Calculated minimum direct gap, electron affinity and ionisation energy of films with (001) faces

Below are calculated values of the minimum direct gap, electron affinity and ionisation energy for 14 films with (001) faces. The method is PBEsol, and the program is Quantum ESPRESSO 7.5.

```
crystal         crystal structure                     film  minimum direct gap (eV)  electron affinity (eV)  ionisation energy (eV)
TaNO(001)                  P2_1/c                   10.2 Å                     1.83                    5.17                   6.969
ZrSO(001)                   P2_13                    8.5 Å                     2.22                    2.90                   4.880
BeO(001)                 P4_2/mnm                   10.8 Å                     5.51                    1.54                   7.047
Ba2SnO4(001)               I4/mmm                   19.9 Å                     2.60                    1.30                   3.835
NbInO4(001)                  P2/c                    7.7 Å                     2.72                    3.96                   6.604
PbO2(001)                  rutile                    5.1 Å                     0.44                    6.13                   6.331
Ti2GeO6(001)                   C2                   17.8 Å                     3.46                    3.60                   7.059
MgSiO3(001)                  C2/m                   11.0 Å                     2.73                    3.41                   6.145
ZrGeO4(001)                     –   10 Å, O at the surface                     3.91                    3.66                   7.521
Hf3SnO8(001)                 Immm                   10.2 Å                     1.91                    5.09                   6.991
Mg2ZnO3(001)                 C2/m                   17.0 Å                     2.45                    3.58                   5.604
Cs2RbBr3(001)                   –  10 Å, Cs at the surface                     4.28                    1.20                   5.465
CaBr2(001)                   Pnnm                    8.6 Å                     4.52                    2.33                   6.812
Os3Te2Se4(001)                  –   9 Å, Te at the surface                     0.23                    4.40                   4.605
```

Of all crystals in the table, BeO(001) has the largest minimum direct gap, at 5.51 eV. The smallest minimum direct gap belongs to Os3Te2Se4(001), at 0.23 eV. The minimum direct gap and the electron affinity tend to move in opposite directions. Where the minimum direct gap is larger, the electron affinity is mostly smaller. The tendency fails for ZrGeO4(001) and ZrSO(001). Of the two, ZrGeO4(001) has the larger minimum direct gap, with 3.91 eV against 2.22 eV. But the electron affinity of ZrGeO4(001) is larger: 3.66 eV against 2.90 eV.